The table below lists the net spin moment per atom, elastic constant C12 and degree of spin polarisation near the Fermi level of 7 crystals of two elements, all of which I calculated with PBEsol in VASP 6.6.1.

| crystal | structure | net moment per atom (μB) | C12 (GPa) | degree of spin polarisation (%) |
|---|---|---|---|---|
| MnCu3 | Cu3Au type | 0.968 | 130 | 70.03 |
| Ru2Ge3 | I4/mmm | 0.169 | 207 | 5.74 |
| EuB6 | Pm-3m | 0.967 | 13 | 94.32 |
| MnSe | zinc blende | 2.441 | 35 | 39.01 |
| Ni7Cu | Fm-3m | 0.480 | 181 | 73.24 |
| MnAl2 | fluorite | 0.904 | 64 | 37.37 |
| Ni3Au | Cu3Au type | 0.401 | 176 | 78.17 |

I see a general tendency for the elastic constant C12 to be lower in crystals whose net spin moment per atom is larger. MnCu3 has a larger net spin moment per atom than EuB6 (0.968 μB against 0.967 μB), yet its elastic constant C12 is higher: 130 GPa against 13 GPa. Averaged over the 3 crystals that contain manganese, the elastic constant C12 comes to 76 GPa, against 144 GPa for the rest. The net spin moment per atom hardly differs between MnCu3 (0.968 μB) and EuB6 (0.967 μB), yet the elastic constant C12 does: 130 GPa against 13 GPa.